### Elastic constant C12 and density for a set of crystals with the antifluorite structure

We have now completed AM05 calculations in SIESTA for 6 crystals with the antifluorite structure, and the table below gives the resulting elastic constant C12 and density for each of them.

```
crystal  C12 (GPa)  density (g/cm³)
Ti2Ni          117            5.380
V2Ni           159            6.384
Mg2Pb           27            5.221
In2Ni           60            8.299
Mg2Sn           27            3.579
Mg2Si           26            1.982
```

- The density ranges from 1.982 g/cm³ for Mg2Si up to 8.299 g/cm³ for In2Ni.
- On the whole, crystals with a higher elastic constant C12 also tend to have a higher density, although the trend is not without exceptions.
- This tendency does not hold everywhere. Ti2Ni has a higher elastic constant C12 than In2Ni (117 GPa against 60 GPa), yet its density of 5.380 g/cm³ is lower than the 8.299 g/cm³ of In2Ni.
- For the rest of the table the mean density is 3.594 g/cm³, whereas for the 3 crystals that contain nickel it is 6.688 g/cm³.